### Results for crystals that contain antimony (formation energy, mean nearest-neighbour distance, density and net spin moment per atom)

For this table I ran VASP 6.6.1 with PBE+D3(BJ) on 6 crystals that contain antimony and took their formation energy, mean nearest-neighbour distance, density and net spin moment per atom from the output.

\begin{tabular}{lrrrrr}
\hline
crystal & structure & formation energy (eV/atom) & mean nearest-neighbour distance (Å) & density (g/cm³) & net moment per atom (μB) \\
\hline
VSbAs2Br2 & P-6m2 & -0.1937 & 2.74 & 5.5 & 0.1 \\
FeSbS4 & Cm & -0.2528 & 2.45 & 4.5 & 0.0 \\
VSbSe4 & P-6m2 & -0.2629 & 2.65 & 6.1 & 0.2 \\
VSbTe2Se2 & P2/m & -0.2757 & 2.61 & 6.4 & 0.0 \\
VSbS4 & P-6m2 & -0.4011 & 2.50 & 4.3 & 0.1 \\
VSbN2Cl2 & R3m & -0.4051 & 2.24 & 4.6 & 0.1 \\
\hline
\end{tabular}

VSbAs2Br2 comes out on top in formation energy at −0.1937 eV/atom, while VSbN2Cl2 sits at the bottom with −0.4051 eV/atom. Where the mean nearest-neighbour distance is larger, the formation energy is mostly higher as well. Compare VSbTe2Se2 with FeSbS4. The mean nearest-neighbour distance of VSbTe2Se2 is 2.61 Å, that of FeSbS4 2.45 Å, but the formation energy of VSbTe2Se2, −0.2757 eV/atom, is lower than that of FeSbS4, −0.2528 eV/atom.